The table below holds 8 crystals of space group Cmce that contain oxygen. Its columns give the minimum direct gap, volume per atom and density. The values come from calculations with r2SCAN in VASP 6.6.1. The column for mean atomic mass comes from the chemical formula alone.

```
crystal    minimum direct gap (eV)  volume per atom (Å³)  mean atomic mass (u)  density (g/cm³)
WBi2O6                         1.2                13.547                  77.5              9.5
Bi2TeO6                        2.0                13.407                  71.3              8.8
Y2WO6                          0.9                12.973                  50.8              6.5
Cu3AgO2                        0.7                14.210                  55.1              6.4
LaSeO                          1.7                20.957                  78.0              6.2
Ba4Ti3O10                      2.5                13.887                  50.2              6.0
LaSO                           2.4                19.496                  62.3              5.3
V2Zn3O8                        3.1                11.130                  32.8              4.9
```

- WBi2O6 has the highest density here, 9.5 g/cm³. V2Zn3O8 has the lowest, 4.9 g/cm³.
- Crystals with a larger minimum direct gap mostly have a lower density. This is a tendency, not a strict rule.
- An exception appears with WBi2O6 and Cu3AgO2. Of the two, WBi2O6 has the larger minimum direct gap: 1.2 eV versus 0.7 eV. Its density, however, is higher: 9.5 g/cm³ versus 6.4 g/cm³.